For 7 crystals that contain molybdenum, the minimum optical phonon frequency and electron mean free path at 300 K were calculated with PBEsol using the unnamed plane-wave code, and the results are gathered in the following table.

| crystal | structure | min. optical phonon at Γ (cm⁻¹) | electron mean free path at 300 K (nm) |
|---|---|---|---|
| Ti2VMoSi4 | Pmm2 | 120 | 6.32 |
| TaW2MoC4 | Pmm2 | 153 | 8.50 |
| Nb2MoCN2 | P3m1 | 175 | 10.22 |
| TaWMoP3 | P-6 | 147 | 11.56 |
| NbMoSi4 | Cmmm | 182 | 12.52 |
| WMo3 | P2/m | 141 | 13.53 |
| Ta3Mo5 | Im-3m | 141 | 19.07 |

Within this set, Ta3Mo5 has the longest electron mean free path at 300 K, at 19.07 nm, whereas Ti2VMoSi4 has the shortest electron mean free path at 300 K, at 6.32 nm. For the crystals considered here, knowing the electron mean free path at 300 K says little about the minimum optical phonon frequency, as no consistent relation between them can be seen. Whether all of these crystals can be prepared is not something these calculations reveal, and several of them exist so far only on paper.